Included here are 14 crystals with the wurtzite structure, each with its lattice parameter c, formation energy and volume per atom. The calculations were carried out in MACE at the MACE-MPA-0+D3(BJ) level.

| crystal | c (Å) | formation energy (eV/atom) | volume per atom (Å³) |
|---|---|---|---|
| SiC | 5.0482 | -0.314 | 10.40 |
| AlN | 4.9637 | -1.553 | 10.42 |
| MgO | 5.0986 | -2.842 | 11.80 |
| BeSe | 5.9865 | -0.777 | 17.31 |
| ZnS | 6.2363 | -0.865 | 19.53 |
| BeTe | 6.5638 | -0.292 | 22.46 |
| ZnSe | 6.5745 | -0.687 | 22.92 |
| CdS | 6.8010 | -0.685 | 25.33 |
| InP | 6.8539 | -0.174 | 25.89 |
| CuI | 6.9664 | -0.313 | 26.61 |
| GaSb | 7.0570 | -0.117 | 28.63 |
| AuI | 7.1736 | -0.101 | 32.98 |
| AgI | 7.5981 | -0.417 | 34.46 |
| CdTe | 7.5885 | -0.358 | 35.14 |

In most cases, the entries with a larger volume per atom are also those with a larger lattice parameter c. AlN and SiC go against this tendency. The volume per atom of AlN is larger (10.42 Å³ compared with 10.40 Å³), but its lattice parameter c, at 4.9637 Å, is smaller than the 5.0482 Å of SiC.